Here we have 16 zinc-doped crystals that contain nitrogen, and the table gives their distance to the site's neighbours, substitution energy and change in volume per atom as we calculate them with PET-OMAD-S in UPET 0.3.1.

```json
[
  {"crystal": "GaAl3N4", "crystal structure": "Pm", "defect": "Zn-doped, cell of 32 atoms", "mean distance to neighbours (Å)": 2.001, "substitution energy (eV)": 3.770, "change in volume (%)": 1.0},
  {"crystal": "Zr2InN", "crystal structure": "P6_3/mmc", "defect": "Zn-doped, cell of 32 atoms", "mean distance to neighbours (Å)": 3.151, "substitution energy (eV)": 0.571, "change in volume (%)": -0.9},
  {"crystal": "Ti2AlN", "crystal structure": "P6_3/mmc", "defect": "Zn-doped, cell of 32 atoms", "mean distance to neighbours (Å)": 2.886, "substitution energy (eV)": 0.559, "change in volume (%)": -0.1},
  {"crystal": "Sc3InN4", "crystal structure": "R-3m", "defect": "Zn-doped, cell of 32 atoms", "mean distance to neighbours (Å)": 2.285, "substitution energy (eV)": 0.426, "change in volume (%)": -1.2},
  {"crystal": "AlGaPN", "crystal structure": "Pmm2", "defect": "Zn-doped, cell of 32 atoms", "mean distance to neighbours (Å)": 2.198, "substitution energy (eV)": 0.537, "change in volume (%)": -0.4},
  {"crystal": "Al2Ga4P5N", "crystal structure": "C2", "defect": "Zn-doped, cell of 36 atoms", "mean distance to neighbours (Å)": 2.069, "substitution energy (eV)": 1.399, "change in volume (%)": 0.0},
  {"crystal": "AlGa2As2N", "crystal structure": "Imm2", "defect": "Zn-doped, cell of 30 atoms", "mean distance to neighbours (Å)": 2.363, "substitution energy (eV)": 0.551, "change in volume (%)": -0.2},
  {"crystal": "AlB4PN4", "crystal structure": "R3m", "defect": "Zn-doped, cell of 40 atoms", "mean distance to neighbours (Å)": 1.802, "substitution energy (eV)": 3.259, "change in volume (%)": 1.9},
  {"crystal": "GaIn3N4", "crystal structure": "P-43m", "defect": "Zn-doped, cell of 32 atoms", "mean distance to neighbours (Å)": 2.048, "substitution energy (eV)": 1.879, "change in volume (%)": 0.4},
  {"crystal": "Sc2Al2InN5", "crystal structure": "R3m", "defect": "Zn-doped, cell of 40 atoms", "mean distance to neighbours (Å)": 2.260, "substitution energy (eV)": 0.114, "change in volume (%)": -1.1},
  {"crystal": "Al2GaInN4", "crystal structure": "R3m", "defect": "Zn-doped, cell of 32 atoms", "mean distance to neighbours (Å)": 1.994, "substitution energy (eV)": 0.184, "change in volume (%)": -1.9},
  {"crystal": "Ga4InN5", "crystal structure": "R3m", "defect": "Zn-doped, cell of 30 atoms", "mean distance to neighbours (Å)": 2.034, "substitution energy (eV)": 1.892, "change in volume (%)": 0.3},
  {"crystal": "AlIn3N4", "crystal structure": "Pm", "defect": "Zn-doped, cell of 32 atoms", "mean distance to neighbours (Å)": 2.080, "substitution energy (eV)": 3.366, "change in volume (%)": 0.9},
  {"crystal": "Ga6P5N", "crystal structure": "Cm", "defect": "Zn-doped, cell of 36 atoms", "mean distance to neighbours (Å)": 2.103, "substitution energy (eV)": 0.303, "change in volume (%)": -0.2},
  {"crystal": "Al2In4PN5", "crystal structure": "Cm", "defect": "Zn-doped, cell of 24 atoms", "mean distance to neighbours (Å)": 2.079, "substitution energy (eV)": 2.227, "change in volume (%)": 0.4},
  {"crystal": "Sc4Al2GaInN8", "crystal structure": "P2/m", "defect": "Zn-doped, cell of 32 atoms", "mean distance to neighbours (Å)": 2.242, "substitution energy (eV)": 3.061, "change in volume (%)": 1.9}
]
```

The table shows a clear tendency. Crystals whose substitution energy is higher mostly have a change in volume per atom that is larger too. Take Zn-doped Zr2InN and Zn-doped Ga6P5N. The substitution energy of Zn-doped Zr2InN is higher, 0.571 eV against 0.303 eV, but its change in volume per atom, -0.9 %, is smaller than that of Zn-doped Ga6P5N, -0.2 %. Another pair that doesn't fit is Zn-doped AlIn3N4 and Zn-doped Sc4Al2GaInN8. If you put their numbers side by side, the substitution energy is 3.366 eV for Zn-doped AlIn3N4 and 3.061 eV for Zn-doped Sc4Al2GaInN8, so Zn-doped AlIn3N4 has the higher substitution energy. The change in volume per atom, though, is 0.9 % for Zn-doped AlIn3N4 and 1.9 % for Zn-doped Sc4Al2GaInN8, which makes it smaller for Zn-doped AlIn3N4. These are neutral defects, and the energies assume atoms are exchanged with the pure elements.